Surface energy, band gap and electron affinity of films with (11-20) faces that contain oxygen

For 12 films with (11-20) faces that contain oxygen, the surface energy, band gap and electron affinity were calculated with PBEsol using SIESTA, and the results are collected in the table below.

| crystal | crystal structure | film | surface energy (J/m²) | band gap (eV) | electron affinity (eV) |
|---|---|---|---|---|---|
| YAlO3(11-20) | P3m1 | 9.9 Å | 0.2 | 3.39 | 2.447 |
| BaNiO3(11-20) | P6_3mc | 8.4 Å | 1.1 | 0.46 | 4.152 |
| InAgO2(11-20) | R-3m | 4.9 Å | 1.1 | 0.70 | 4.380 |
| ScZnInO4(11-20) | R3m | 6.8 Å | 1.2 | 1.91 | 3.489 |
| La2O3(11-20) | P-3m1 | 9.8 Å | 1.2 | 3.21 | 0.496 |
| ZnGeO3(11-20) | R-3 | 7.5 Å | 1.3 | 2.01 | 5.207 |
| MgAlInO4(11-20) | R3m | 6.6 Å | 1.4 | 1.91 | 3.953 |
| LaYO3(11-20) | P-3m1 | 5.7 Å | 1.4 | 2.79 | 0.869 |
| MgO(11-20) | wurtzite | 5.0 Å | 1.6 | 2.85 | 2.325 |
| AlAgO2(11-20) | P6_3/mmc | 7.2 Å | 1.6 | 1.52 | 3.825 |
| MgZnCdO3(11-20) | P3m1 | 7.7 Å | 1.9 | 0.96 | 4.117 |
| LiAlO2(11-20) | R-3m | 8.4 Å | 2.4 | 3.46 | 2.360 |

The band gap and the electron affinity broadly move in opposite directions: entries whose band gap is larger mostly have an electron affinity that is smaller. YAlO3(11-20) and LaYO3(11-20) illustrate an exception: the band gap of YAlO3(11-20) (3.39 eV) is larger than that of LaYO3(11-20) (2.79 eV), but the electron affinity of YAlO3(11-20) (2.447 eV) is larger than that of LaYO3(11-20) (0.869 eV). Likewise, ZnGeO3(11-20) has a larger band gap than AlAgO2(11-20) (2.01 eV and 1.52 eV respectively), whereas its electron affinity, at 5.207 eV, is larger than that of AlAgO2(11-20), at 3.825 eV. Splitting the table, the 3 entries that contain zinc average 4.271 eV in electron affinity, compared with 2.756 eV for the others.